## A table of crystals that contain oxygen: band gaps

Using r2SCAN+rVV10 in VASP, we calculated the band gaps of 7 crystals that contain oxygen, and the results are collected in the table below. The crystal structures had already been relaxed with PBE before these calculations were made. The mean atomic mass is given by the formula of each crystal, not by the calculations.

| crystal | structure | band gap (eV) | mean atomic mass (u) |
|---|---|---|---|
| ZrO2 | Pca2_1 | 4.362 | 41.1 |
| Y2O3 | P6/mmm | 2.232 | 45.2 |
| ZrTiO4 | P2_1 | 2.940 | 33.8 |
| Ba2TiPbO6 | P4/mmm | 0.758 | 62.6 |
| Bi2Te2O | P4/nmm | 0.712 | 137.8 |
| TaNbO5 | Pmn2_1 | 2.590 | 50.6 |
| Ba2TiRuO6 | P4/mmm | 0.000 | 52.0 |

- The band gap spans the range from 0.000 eV for Ba2TiRuO6 to 4.362 eV for ZrO2.
- Where the band gap is larger, the mean atomic mass is usually lower.
- The trend is not without exceptions. The band gap of ZrO2 is larger than that of ZrTiO4, 4.362 eV compared with 2.940 eV, but the mean atomic mass of ZrO2 is higher: 41.1 u against 33.8 u.